Crystals of space group C222, calculated band gaps

Below are calculated values of the band gaps for 8 crystals of space group C222. The method throughout was r2SCAN, run in VASP. The geometries used here come from an earlier relaxation with PBE. Mean atomic masses are worked out from the formulae alone and are not part of the computed results.

\begin{tabular}{lrr}
\hline
crystal & mean atomic mass (u) & band gap (eV) \\
\hline
Ge2CO6 & 28.1 & 3.79 \\
Si2SnO6 & 30.1 & 3.76 \\
Ti3NbO8 & 30.4 & 0.00 \\
Cr2MoSi6 & 40.9 & 0.43 \\
HfTiGe2O8 & 41.6 & 3.34 \\
ZrHfGe2O8 & 45.2 & 3.33 \\
WGe2O6 & 47.2 & 0.00 \\
TiTa2Si6 & 64.3 & 0.00 \\
\hline
\end{tabular}

Nearly matching mean atomic mass values, 30.1 u for Si2SnO6 and 30.4 u for Ti3NbO8, sit alongside a clear difference in band gap, 3.76 eV against 0.00 eV. There is a general tendency in the table for a higher mean atomic mass to go with a smaller band gap, although it does not hold for every pair. It does not hold for ZrHfGe2O8 against Ti3NbO8: mean atomic mass 45.2 u against 30.4 u, but band gap 3.33 eV against 0.00 eV, so the band gap of ZrHfGe2O8 is larger. Taking only the 4 crystals that contain germanium gives a mean band gap of 2.62 eV. The rest of the table gives 1.05 eV.